For 10 crystals that contain gold, the density of states near the Fermi level, volume per atom and Fermi velocity come from calculations with r2SCAN in the unnamed plane-wave code. The table collects them. The mean atomic mass column is not computed. It is fixed by the chemical formula.

| crystal | DOS within 0.2 eV of the Fermi level (states/eV per atom) | volume per atom (Å³) | mean atomic mass (u) | mean Fermi velocity (×10⁵ m/s) |
|---|---|---|---|---|
| AuPtSn2 (P-3m1) | 0.41 | 21.48 | 157.4 | 8.16 |
| LiGaAu (half-Heusler) | 0.42 | 18.33 | 91.2 | 9.05 |
| InAgAuSb (P3m1) | 0.33 | 23.11 | 135.4 | 9.57 |
| LiZnAuSn (F-43m) | 0.22 | 17.45 | 97.0 | 11.27 |
| TmInAu2 (Heusler) | 2.31 | 20.98 | 169.4 | 1.92 |
| AgAu3 (Pmm2) | 0.30 | 17.50 | 174.7 | 11.88 |
| AuPb (NiAs type) | 0.32 | 25.50 | 202.1 | 12.22 |
| Ag3Au (I4/mmm) | 0.26 | 17.32 | 130.1 | 13.29 |
| Al2CoAu (Heusler) | 0.60 | 13.61 | 77.5 | 5.10 |
| InAg2Au (P3m1) | 0.21 | 18.76 | 131.9 | 11.53 |

As a tendency, the mean atomic mass is higher in crystals whose volume per atom is larger. Compare InAgAuSb with AgAu3. The volume per atom is 23.11 Å³ for InAgAuSb and 17.50 Å³ for AgAu3. The mean atomic mass is 135.4 u for InAgAuSb and 174.7 u for AgAu3, so it is lower for the crystal with the larger volume per atom.